We calculated the band gap on the k-point mesh and maximum atomic spin moment of 10 crystals that contain sodium. The method was r2SCAN, and the program was VASP. Before these calculations, all structures had been relaxed with PBE+U. A gap below 0.1 eV counts as zero. The calculations do not give the mean atomic mass. We obtain it from the formula.

| crystal | structure | mean atomic mass (u) | gap on the k-point mesh (eV) | max. spin moment of an atom (μB) |
|---|---|---|---|---|
| CsNa3V2F12 | P-4m2 | 29.5 | 0.8 | 0.96 |
| NaZrNiO4 | Imma | 33.8 | 0.5 | 0.99 |
| Na3Li3CoO4 | P6_3mc | 19.3 | 1.8 | 2.51 |
| Na8Tl6Co2O9 | P-3 | 66.9 | 0.0 | 2.56 |
| NaCr4AgO8 | Pmmn | 33.3 | 0.0 | 2.73 |
| Na4CoAgO4 | Pmn2_1 | 32.3 | 0.7 | 2.88 |
| Na3Li2CoF8 | R-3m | 21.0 | 1.1 | 3.22 |
| NaGaFeF6 | P321 | 29.2 | 1.1 | 3.72 |
| Na2MnCuF7 | Imma | 27.0 | 0.0 | 3.77 |
| NaFe3O2F6 | P2_1/c | 28.0 | 1.7 | 4.18 |

As a rule, the band gap on the k-point mesh is smaller where the mean atomic mass is higher. The rule does not always hold. Compare CsNa3V2F12 and Na2MnCuF7: mean atomic mass 29.5 u and 27.0 u, band gap on the k-point mesh 0.8 eV and 0.0 eV. Here the crystal with the higher mean atomic mass has the larger band gap on the k-point mesh, against the trend.